# Calculated band gaps for crystals that contain aluminium

Below are 15 crystals that contain aluminium. Their band gaps come from calculations with HSE06, run in the unnamed code. The crystal structures were relaxed beforehand with r2SCAN, a different method from the one used for these values. The mean atomic mass is not a calculated result. It follows directly from the formula of each crystal.

| crystal | mean atomic mass (u) | band gap (eV) |
|---|---|---|
| LiAlO2 (R3m) | 16.5 | 3.8 |
| Al2O3 (R-3c) | 20.4 | 8.1 |
| Al2O3 (C2/m) | 20.4 | 6.6 |
| ScAlO3 (R-3c) | 24.0 | 5.8 |
| Sc2AlGaN4 (I-4) | 30.3 | 4.0 |
| Al4CuMo (I4/mmm) | 44.6 | 0.0 |
| LuAlO3 (R-3c) | 50.0 | 7.0 |
| Al3Ni2Rh (P4/mmm) | 50.2 | 0.0 |
| Lu2ScAlO6 (C2/m) | 51.8 | 5.5 |
| Al3Cu2Rh (P4/mmm) | 51.8 | 0.0 |
| Al4CoNiRu2 (I4/mmm) | 53.5 | 0.0 |
| HfNbAlN3 (P-3m1) | 56.7 | 0.0 |
| AlIn2P3 (Imm2) | 58.3 | 2.1 |
| Al3RhRu2 (P4/mmm) | 64.3 | 0.0 |
| Al5Co2NiIr2 (P2/m) | 69.6 | 0.0 |

Although LuAlO3 and Al3Ni2Rh agree closely in mean atomic mass (50.0 u against 50.2 u), they differ clearly in band gap. The values are 7.0 eV and 0.0 eV. The mean atomic mass and the band gap tend to move in opposite directions. A crystal with a higher mean atomic mass usually has a smaller band gap. LuAlO3 and LiAlO2 go against this tendency. LuAlO3 has the higher mean atomic mass of the two (50.0 u and 16.5 u), but its band gap of 7.0 eV is larger than that of LiAlO2, which is 3.8 eV. Of the crystals in the table, 6 contain oxygen. These have a mean band gap of 6.1 eV. The other crystals have a mean of 0.7 eV.